Gap between filled and empty levels, maximum shift of a host atom and outward shift of the neighbours computed for point defects in crystals that contain tin

The following data cover 11 point defects in crystals that contain tin. For each crystal they give the gap between filled and empty levels, maximum shift of a host atom and outward shift of the neighbours, calculated with rev-vdW-DF2 in VASP 6.6.1.

| crystal | crystal structure | defect | gap between filled and empty levels (eV) | max. shift of a host atom (Å) | mean outward shift of neighbours (Å) |
|---|---|---|---|---|---|
| SnSb2Te2S2 | R3m | Sb-on-Te antisite (3-fold site), cell of 28 atoms | 0.000 | 0.2 | -0.137 |
| PtSn2Se2S4 | P-3m1 | Pt vacancy, cell of 35 atoms | 0.106 | 0.8 | -0.128 |
| MgSnTeS | R3m | S-on-Te antisite, cell of 28 atoms | 0.330 | 0.2 | -0.116 |
| PtSnS4 | P3m1 | Pt-on-S antisite (site 4 of 4), cell of 24 atoms | 0.313 | 0.2 | -0.095 |
| PtSn2Se5S | P3m1 | S-on-Sn antisite (site 2 of 2), cell of 36 atoms | 0.000 | 0.1 | -0.085 |
| TiSnSe2S2 | P3m1 | S-on-Sn antisite, cell of 24 atoms | 0.136 | 0.1 | -0.079 |
| Sc2SnTe4 | R-3m | Sn vacancy, cell of 27 atoms | 0.000 | 0.1 | 0.002 |
| SnSeS | P3m1 | Sn-on-Se antisite, cell of 27 atoms | 0.000 | 0.6 | 0.028 |
| SnSb2Te4 | R-3m | Te-on-Sb antisite, cell of 28 atoms | 0.000 | 0.1 | 0.034 |
| HfSnS4 | P3m1 | Hf vacancy, cell of 23 atoms | 1.128 | 1.0 | 0.051 |
| SnBr2 | Pnma | Br vacancy (1-fold site), cell of 23 atoms | 0.172 | 0.7 | 0.707 |

Of the crystals listed, the Br vacancy in SnBr2 has the largest outward shift of the neighbours, at 0.707 Å. The smallest outward shift of the neighbours belongs to the Sb-on-Te antisite in SnSb2Te2S2, at -0.137 Å. Knowing the maximum shift of a host atom of a crystal in this table says little about its outward shift of the neighbours. The 8 crystals that contain sulfur have a mean outward shift of the neighbours of -0.070 Å. The remaining crystals average 0.248 Å.